## Summary of transverse speed of sound, density and Poisson's ratio across crystals that contain tantalum

I've put the transverse speed of sound, density and Poisson's ratio of 17 crystals that contain tantalum into the table below. The figures come from PET-OMat-S calculations run in UPET. I worked out the mean atomic mass from each formula, so it isn't a product of the calculations.

```
crystal        structure  transverse speed of sound (km/s)  mean atomic mass (u)  density (g/cm³)  Poisson's ratio
Ti2TaIrO8           Pmmm                               3.6                    50             7.39             0.32
TaNbV2C4            C2/m                               4.5                    53             8.61             0.24
TaV4WC6              P-6                               4.3                    53             9.01             0.27
TaRuO4              Cmmm                               3.0                    58             8.33             0.35
Sc2TaNbRu4Si4         Pm                               3.2                    73             7.88             0.31
TaNbC2              Pmm2                               3.1                    74            10.59             0.33
Ta2CrMoP4           P3m1                               3.6                    79             8.95             0.25
Ta2NbCN2           P-6m2                               4.0                    82            12.23             0.24
Hf2TaC3             Immm                               3.8                    96            13.20             0.21
Ta3W2C5             C2/m                               3.5                    97            14.73             0.26
HfTa2WSi4             Pm                               2.9                   105            11.18             0.29
TiTaRu2             P2/m                               2.0                   108            11.28             0.40
Ta3Ge5              Pmmm                               2.4                   113            11.00             0.30
TaAlCoIr            P4mm                               2.6                   115            13.66             0.31
Ta3GeN              Cmcm                               2.3                   126            14.40             0.34
Ta3AlRu2          P4/mmm                               2.5                   129            13.00             0.31
Ta3Nb4W             Pmmm                               1.4                   137            12.68             0.44
```

The transverse speed of sound is highest for TaNbV2C4, at 4.5 km/s, and lowest for Ta3Nb4W, at 1.4 km/s. On the whole, crystals with a higher transverse speed of sound have a lower mean atomic mass, though not without exceptions. The trend breaks down for Hf2TaC3 and TaRuO4. Although Hf2TaC3 has the higher transverse speed of sound of the two (3.8 km/s and 3.0 km/s), its mean atomic mass is higher than that of TaRuO4 (96 u and 58 u). Averaged over the 6 crystals that contain carbon, the transverse speed of sound is 3.9 km/s. For the others it is 2.7 km/s.